# Crystals of space group R3m: Debye temperature and bulk modulus

We run PET-OMat-S calculations in UPET on 18 crystals of space group R3m and collect their Debye temperature and bulk modulus in the table below.

| crystal | elastic Debye temperature (K) | bulk modulus (GPa) |
|---|---|---|
| CdTe | 155.27 | 33.09 |
| Ga3In4Sb6As | 207.71 | 40.33 |
| GaAuTe2 | 139.92 | 41.46 |
| Mg4ZnTe3S2 | 229.92 | 41.48 |
| GaIn4Sb3P2 | 218.99 | 43.32 |
| Mg4Hg4Se3S5 | 200.21 | 47.90 |
| ZnCd3Se3S | 210.40 | 48.75 |
| AgSbS2 | 164.31 | 54.36 |
| AlIn2As2P5 | 263.59 | 54.81 |
| Si4Ge5Sn | 370.66 | 64.01 |
| AlGa4P5 | 439.62 | 76.42 |
| ThGd2Fe9 | 260.91 | 93.32 |
| Ni2PtRu2Si10 | 319.52 | 147.81 |
| V2NiRuSi2 | 435.58 | 161.54 |
| LiFe3Co3Si4 | 543.31 | 177.11 |
| Sc4Al2InN7 | 741.16 | 197.98 |
| Zr3HfCN3 | 583.33 | 232.06 |
| HfTiNb2C4 | 657.40 | 258.65 |

The Debye temperature runs from 139.92 K for GaAuTe2 up to 741.16 K for Sc4Al2InN7. Bulk modulus and Debye temperature tend to move together here: a higher bulk modulus usually comes with a higher Debye temperature. Not every pair follows it. AgSbS2 has a bulk modulus of 54.36 GPa and Mg4ZnTe3S2 one of 41.48 GPa, but the Debye temperature of AgSbS2 is 164.31 K, which is lower than the 229.92 K of Mg4ZnTe3S2. We also see it for ThGd2Fe9 compared with Si4Ge5Sn: ThGd2Fe9 has the higher bulk modulus, 93.32 GPa to 64.01 GPa, while its Debye temperature of 260.91 K is lower than the 370.66 K we get for Si4Ge5Sn. Group the 3 crystals that contain tellurium together, and their mean Debye temperature comes to 175.04 K. The rest come to 374.45 K.